Below are 15 crystals that contain barium. Their volume per atom, formation energy and density come from calculations with MACE-MPA-0 in MACE. These calculations do not show whether all of these crystals can be made. Some of them exist only on paper.

```
crystal     structure  volume per atom (Å³)  formation energy (eV/atom)  density (g/cm³)
BaNiCuAs2       I-4m2                20.860                       -0.56            6.518
BaZrO3         I4/mcm                15.409                       -3.38            5.960
BaAlSiH          P3m1                20.852                       -0.47            3.850
Ba2NbBiO6      P4/mmm                16.379                       -2.47            6.818
BaTaPO2        P4/mmm                17.624                       -2.10            7.184
Ba3SnS4         Pm-3m                31.694                       -1.62            4.315
BaPbP           P-6m2                31.973                       -0.51            6.501
BaNbS3       P6_3/mmc                23.606                       -1.47            4.592
BaNaNbBiO6      F-43m                15.441                       -2.21            6.003
Ba2InSbO6         R-3                14.829                       -2.28            6.800
BaSrAlGa7          Cm                22.458                       -0.43            5.471
Ba4Sb2O        I4/mmm                37.176                       -1.54            5.161
BaCaZr2O6        Pmm2                15.139                       -3.34            5.000
BaPb3O4          I4mm                23.596                       -1.58            7.239
BaNbNO2          P4mm                14.893                       -2.28            6.160
```

The formation energy and the volume per atom tend to rise together. A crystal with a higher formation energy usually has a larger volume per atom too. An exception is BaAlSiH. Its formation energy is higher than that of Ba3SnS4, at -0.47 eV/atom against -1.62 eV/atom. Its volume per atom is smaller, though, at 20.852 Å³ against 31.694 Å³. BaSrAlGa7 and Ba4Sb2O do not follow the trend either. The volume per atom of BaSrAlGa7 (22.458 Å³) is smaller than the volume per atom of Ba4Sb2O (37.176 Å³). This is even though the formation energy of BaSrAlGa7 (-0.43 eV/atom) is higher than that of Ba4Sb2O (-1.54 eV/atom). The formation energy is highest for BaSrAlGa7, at -0.43 eV/atom. It is lowest for BaZrO3, at -3.38 eV/atom.